Computed gap between filled and empty levels and change in volume per atom across copper-doped crystals that contain oxygen

For 8 copper-doped crystals that contain oxygen I computed the gap between filled and empty levels and change in volume per atom with PBEsol in the unnamed plane-wave code, and the results are collected in the table below.

```
crystal,crystal structure,defect,gap between filled and empty levels (eV),change in volume (%)
Mg2Pd3O8,P6_3mc,"Cu-doped, cell of 26 atoms",0.04,-1.102
AlAgO2,P6_3/mmc,"Cu-doped, cell of 32 atoms",1.39,-1.215
MgSnO3,R-3,"Cu-doped, cell of 40 atoms",0.00,-0.052
Zn2CdO3,Imm2,"Cu-doped, cell of 30 atoms",0.00,-0.344
MgMoO4,C2/m,"Cu-doped, cell of 24 atoms",0.03,-1.119
LiNbO3,R3c,"Cu-doped, cell of 40 atoms",1.51,0.612
ScZnAlO4,R3m,"Cu-doped, −3% biaxial strain in the (0001) plane, cell of 28 atoms",0.00,0.189
GeO2,P4_12_12,"Cu-doped, cell of 24 atoms",0.33,-0.155
```

In this table the change in volume per atom and the gap between filled and empty levels show no clear relation to each other. The 3 crystals that contain magnesium have a mean gap between filled and empty levels of 0.02 eV, against 0.65 eV for the rest.